Listed here are 11 zirconium-doped crystals with their distance to the site's neighbours, maximum gap near the Fermi level and change in volume per atom, as calculated with r2SCAN in the unnamed code.

| crystal | crystal structure | defect | mean distance to neighbours (Å) | max. gap near the Fermi level (eV) | change in volume (%) |
|---|---|---|---|---|---|
| Ga2O3 | C2/m | Zr-doped, cell of 30 atoms | 1.9675 | 2.92 | 4.5 |
| Ba3V2O8 | R-3m | Zr-doped, cell of 26 atoms | 1.9531 | 3.06 | 3.0 |
| CaTa4O11 | P6_322 | Zr-doped, cell of 32 atoms | 2.0831 | 3.22 | 2.2 |
| YAl4N5 | C2/m | Zr-doped, cell of 60 atoms | 2.1975 | 2.13 | 1.8 |
| In2O3 | R-3c | Zr-doped, cell of 30 atoms | 2.1314 | 1.79 | 1.3 |
| Ca2VO3 | C2/m | Zr-doped, cell of 48 atoms | 2.2776 | 0.39 | 1.0 |
| HfTiO4 | Pmc2_1 | Zr-doped, cell of 24 atoms | 2.0284 | 3.18 | 0.2 |
| Y2Si2O7 | P2_1/m | Zr-doped, cell of 44 atoms | 2.3037 | 4.69 | −0.7 |
| Y3Sc4N7 | R3m | Zr-doped, cell of 42 atoms | 2.2735 | 0.37 | −1.1 |
| ThPtSn | half-Heusler | Zr-doped, cell of 24 atoms | 2.7890 | 0.86 | −2.1 |
| ThCN | C2/m | Zr-doped, cell of 24 atoms | 2.2157 | 1.62 | −3.2 |

The change in volume per atom ranges from −3.2 % for Zr-doped ThCN to 4.5 % for Zr-doped Ga2O3. A larger distance to the site's neighbours mostly goes with a smaller change in volume per atom in this table.

Compare Zr-doped YAl4N5 and Zr-doped HfTiO4. Although the distance to the site's neighbours of Zr-doped YAl4N5 (2.1975 Å) is larger than that of Zr-doped HfTiO4 (2.0284 Å), the change in volume per atom of Zr-doped YAl4N5 (1.8 %) is larger than that of Zr-doped HfTiO4 (0.2 %). A mean change in volume per atom of 1.6 % for the 7 crystals that contain oxygen stands against a mean of −1.2 % for all others. With distances to the site's neighbours of 2.1975 Å and 2.2157 Å, Zr-doped YAl4N5 and Zr-doped ThCN are almost alike in this respect. Their changes in volume per atom, 1.8 % and −3.2 %, are not.